# Computed values: minimum direct gaps of crystals that contain zinc

GPAW 26.7.0 was used with PBE0@PBE to calculate the minimum direct gaps of 11 crystals that contain zinc. The table gives the results. All structures had first been relaxed with PBEsol. The mean atomic mass is not a calculated result. It follows from the formula.

| crystal | structure | minimum direct gap (eV) | mean atomic mass (u) |
|---|---|---|---|
| Zn3P2O8 | P2_1/c | 6.6 | 30 |
| Zn2AlGa3O8 | R-3m | 5.5 | 35 |
| ZnS | P3m1 | 4.2 | 49 |
| ZnIn2O4 | spinel | 3.6 | 51 |
| Zn2CdS3 | P3m1 | 3.3 | 57 |
| MgZn3Se4 | Pm | 3.3 | 67 |
| Zn6TeSe3S2 | C2 | 3.1 | 68 |
| MgZn2CdO4 | P3m1 | 2.7 | 41 |
| Cs6ZnSnTe6 | Cm | 2.6 | 125 |
| ZnSnP2 | I-42d | 2.3 | 62 |
| ZnCd3Te4 | P3m1 | 2.2 | 114 |

The minimum direct gap is largest for Zn3P2O8 and smallest for ZnCd3Te4. The values are 6.6 eV and 2.2 eV. The minimum direct gap tends to fall as the mean atomic mass rises. It is mostly smaller where the mean atomic mass is higher. Zn2CdS3 is an exception. Its mean atomic mass is higher than that of MgZn2CdO4, 57 u against 41 u. Yet its minimum direct gap is larger, 3.3 eV against 2.7 eV. The tendency fails for Zn6TeSe3S2 and ZnSnP2 too. With 68 u against 62 u, Zn6TeSe3S2 has the higher mean atomic mass. Its minimum direct gap, 3.1 eV, is larger than the 2.3 eV found for ZnSnP2. The mean minimum direct gap is 4.6 eV for the 4 crystals that contain oxygen. It is 3.0 eV for the remaining ones.